Using VASP, the density, formation energy and lattice parameter a of 10 crystals of space group P6_3/mmc that contain tellurium were calculated with rev-vdW-DF2. The results are tabulated below. No calculation is involved in the mean atomic mass, which is fixed by the formula.

\begin{tabular}{lrrrr}
\hline
crystal & density (g/cm³) & mean atomic mass (u) & formation energy (eV/atom) & a (Å) \\
\hline
ReTe2 & 9.38 & 147 & 0.2134 & 3.679 \\
Cr2SbTe2 & 6.74 & 96 & -0.0372 & 3.913 \\
FeTe2 & 7.31 & 104 & -0.0408 & 3.592 \\
WTe2 & 9.54 & 146 & -0.0523 & 3.536 \\
CoTe2 & 7.52 & 105 & -0.0740 & 3.621 \\
MnTe2 & 6.85 & 103 & -0.1003 & 3.661 \\
SnTe & 5.06 & 123 & -0.1241 & 5.380 \\
VTe2 & 6.75 & 102 & -0.2969 & 3.589 \\
NbTe2 & 7.20 & 116 & -0.4322 & 3.657 \\
TiTe2 & 6.12 & 101 & -0.6036 & 3.734 \\
\hline
\end{tabular}

In general, the density is lower where the lattice parameter a is larger. An exception is seen for ReTe2 and VTe2: ReTe2 has the larger lattice parameter a of the two (3.679 Å against 3.589 Å), yet its density is higher (9.38 g/cm³ against 6.75 g/cm³). SnTe shows the largest lattice parameter a of the table and WTe2 the smallest.